**Computed minimum direct gaps of crystals that contain antimony**

The table holds calculated minimum direct gaps. It covers 7 crystals that contain antimony. The method is RPBE, and the program is PySCF. The structures used here come from an earlier relaxation with PBEsol. The column of mean atomic mass comes from the chemical formula alone.

| crystal | structure | minimum direct gap (eV) | mean atomic mass (u) |
|---|---|---|---|
| LuNiSb | half-Heusler | 1.264 | 118 |
| BiSbSe3 | Pnma | 0.916 | 114 |
| AlIn2Sb3 | Cc | 0.356 | 104 |
| InAlSb2 | P3m1 | 0.582 | 96 |
| InAlSb2 | P-4m2 | 0.629 | 96 |
| BiSbS3 | Pnma | 1.201 | 85 |
| AlSb | zinc blende | 1.604 | 74 |

The minimum direct gap ranges from 0.356 eV for AlIn2Sb3 to 1.604 eV for AlSb. No clear trend links minimum direct gap and mean atomic mass in these data. The 3 crystals that contain indium have a mean minimum direct gap of 0.522 eV. The others have a mean of 1.246 eV.